**Table of formation energies for crystals of space group P4/mmm**

We calculated the formation energies of 8 crystals of space group P4/mmm. The method was PBE. The program was CP2K 2026.2. The results are collected in the table below. The mean atomic mass was not computed by the program. It is simply worked out from the formula.

| crystal | formation energy (eV/atom) | mean atomic mass (u) |
|---|---|---|
| Nb6PdPt | -0.21 | 107.37 |
| In2ICl | -0.72 | 98.00 |
| Cs2LiAlI6 | -1.21 | 106.11 |
| LuAlIn2O6 | -1.65 | 52.76 |
| Ba2MnHgO4 | -2.01 | 74.27 |
| Ca2MnHgO4 | -2.05 | 49.96 |
| Sr2MnHgO4 | -2.06 | 61.85 |
| Mg2TaAlO6 | -2.56 | 35.25 |

Now compare the formation energy with the mean atomic mass. Crystals with a higher formation energy mostly have a higher mean atomic mass as well. This is a tendency, not a strict rule. Take In2ICl and Cs2LiAlI6 as a counterexample. Their formation energy values are -0.72 eV/atom and -1.21 eV/atom. Their mean atomic mass values are 98.00 u and 106.11 u. So In2ICl has the higher formation energy, but its mean atomic mass is lower. Consider Ca2MnHgO4 -2.05 eV/atom, Sr2MnHgO4 -2.06 eV/atom, Ba2MnHgO4 -2.01 eV/atom. From one crystal to the next, one element moves down its group. The formation energy goes up at some steps and down at others.